# Point defects in crystals that contain sulfur: maximum gap near the Fermi level and maximum shift of a host atom

Below are the maximum gap near the Fermi level and maximum shift of a host atom of 9 point defects in crystals that contain sulfur. Each value comes from a PBEsol calculation carried out in the unnamed code.

| crystal | crystal structure | defect | max. gap near the Fermi level (eV) | max. shift of a host atom (Å) |
|---|---|---|---|---|
| Pb7Te2S5 | C2/m | Pb vacancy (next to 6 S), cell of 27 atoms | 0.550 | 0.17 |
| CdHgS2 | R3m | Cd vacancy, cell of 27 atoms | 0.358 | 0.20 |
| K2HfSb2S6 | P-3 | Sb interstitial, cell of 34 atoms | 0.652 | 0.25 |
| ZnHgSeS | P3m1 | Hg vacancy (next to 3 S and 1 Se), cell of 31 atoms | 0.404 | 0.27 |
| TaNbWSe4S2 | – | Se vacancy (site 2 of 4), sheet, cell of 26 atoms | 0.609 | 0.34 |
| Pb6Te2Se3S | P3m1 | Cu interstitial, cell of 49 atoms | 0.259 | 0.37 |
| Ge2TeS | Cm | Ge vacancy (site 2 of 2), −2% biaxial strain in the (100) plane, cell of 35 atoms | 0.270 | 0.39 |
| Zn3Cd2Te2S3 | R3m | S vacancy (site 2 of 3), cell of 29 atoms | 0.449 | 0.47 |
| Zn3Hg2S5 | R3m | S vacancy (site 2 of 5), cell of 29 atoms | 0.594 | 0.59 |

The largest maximum gap near the Fermi level belongs to the Sb interstitial in K2HfSb2S6 (0.652 eV) and the smallest to the Cu interstitial in Pb6Te2Se3S (0.259 eV). Sorting the crystals by maximum gap near the Fermi level leaves their maximum shift of a host atom without any recognisable pattern. The mean maximum gap near the Fermi level is 0.382 eV for the 4 crystals that contain tellurium and 0.523 eV for those that do not.